What follows is a table of 12 films that contain tellurium. For each, the surface energy and density of states near the Fermi level come from calculations with PBE, carried out in Quantum ESPRESSO 7.5.

| crystal | crystal structure | film | surface energy (J/m²) | DOS within 0.2 eV of the Fermi level (states/eV per atom) |
|---|---|---|---|---|
| Ti3Te4(001) | C2/m | 6.2 Å | 0.63 | 0.913 |
| PdTe2(10-10) | CdI2 type | 17.6 Å | 0.41 | 0.441 |
| Cd3TeS2(11-20) | P-3m1 | 6.0 Å | 0.51 | 0.469 |
| TlCu2Te2(101) | I4/mmm | 3.9 Å | 0.19 | 0.286 |
| Pt3Te2Se4(100) | C2/m | 10.1 Å | 0.61 | 0.505 |
| Pt3Te4(10-11) | R-3m | 3.4 Å | 0.42 | 0.291 |
| PtTeSe(11-20) | P3m1 | 7.8 Å | 0.78 | 0.680 |
| PdPtTe2(11-20) | R3m | 8.0 Å | 0.59 | 0.616 |
| MnZnTe2(10-10) | P-3m1 | 3.6 Å | 0.33 | 0.370 |
| LaSbTe(100) | P4/nmm | 11.1 Å | 0.78 | 0.483 |
| ReMoTe2S2(110) | Imm2 | 15.3 Å | 0.41 | 0.323 |
| Nb3Te4(0001) | P6_3/m | 5.5 Å | 0.68 | 0.630 |

The density of states near the Fermi level and the surface energy are broadly linked, in that crystals with a higher density of states near the Fermi level mostly show a higher surface energy. One exception is Ti3Te4(001). Its density of states near the Fermi level of 0.913 states/eV per atom is higher than the 0.483 states/eV per atom of LaSbTe(100), but its surface energy, at 0.63 J/m², is lower than that of LaSbTe(100), at 0.78 J/m². The highest density of states near the Fermi level belongs to Ti3Te4(001) (0.913 states/eV per atom), while TlCu2Te2(101) has the lowest (0.286 states/eV per atom).